Calculated data: density of states near the Fermi level and work function of 9 films with (100) faces. Method: PBE. Program: VASP. Relaxation of the structures was done earlier, with PBEsol.

| crystal | crystal structure | film | DOS within 0.2 eV of the Fermi level (states/eV per atom) | work function (eV) |
|---|---|---|---|---|
| ZrCo2Si2(100) | I4/mmm | 7.4 Å | 1.0 | 4.495 |
| Co2NiSi6(100) | I4/mmm | 3.8 Å | 0.5 | 4.722 |
| TiSi(100) | Cmmm | 7.2 Å | 0.7 | 3.886 |
| NaAlGe(100) | P4/nmm | 10.4 Å | 0.2 | 3.485 |
| VS2(100) | rutile | 8.5 Å | 0.9 | 5.663 |
| TaNb(100) | Cmmm | 4.9 Å | 0.9 | 3.657 |
| Pd2SiGe(100) | Pmn2_1 | 6.9 Å | 0.4 | 4.526 |
| MoSiGe(100) | Pnma | 12.4 Å | 0.4 | 4.897 |
| NiSi2(100) | I4/mcm | 11.0 Å | 0.3 | 4.925 |

The density of states near the Fermi level does not follow the work function in any clear way in these data. Similar work function does not mean similar density of states near the Fermi level here. ZrCo2Si2(100) and Pd2SiGe(100) have 4.495 eV and 4.526 eV, but 1.0 states/eV per atom and 0.4 states/eV per atom.